Formation energy and volume per atom of crystals that contain silicon

Calculations with PBE, run in VASP 6.6.1, supplied the formation energy and volume per atom of the 14 crystals that contain silicon collected in the table below. The mean atomic mass listed in the table is not a result of the calculations. It follows directly from the chemical formula.

```
crystal             formation energy (eV/atom)  volume per atom (Å³)  mean atomic mass (u)
SiGeO4 (R-3m)                            -2.11                 19.19                  27.5
Ti2GaSi (P6_3/mmc)                       -0.31                 17.36                  48.4
NbVSi2 (Pmmm)                            -0.30                 14.50                  50.0
SiSnP2 (P3m1)                            -0.04                 28.16                  52.2
Si5Sn2 (Imma)                             0.11                 23.64                  54.0
Li8Fe3Pt3Si2 (R32)                       -0.29                 13.91                  54.0
Ti3TaSi4 (Pmmm)                          -0.45                 15.00                  54.6
Ni3RuSi2 (P-3m1)                         -0.49                 11.55                  55.6
K2Sr8Si3S5 (Fmm2)                        -0.98                 30.65                  56.9
DyMnSi3 (Cmmm)                           -0.43                 17.06                  60.3
Dy2Ni3Si6 (Cmmm)                         -0.46                 16.02                  60.9
MoSiGe (Cmcm)                            -0.29                 14.48                  65.6
Sr2Si (Pnma)                             -0.37                 33.53                  67.8
TaIrSi2 (Pmn2_1)                         -0.39                 14.53                 107.3
```

Comparing the mean atomic mass with the formation energy reveals no obvious pattern among these crystals.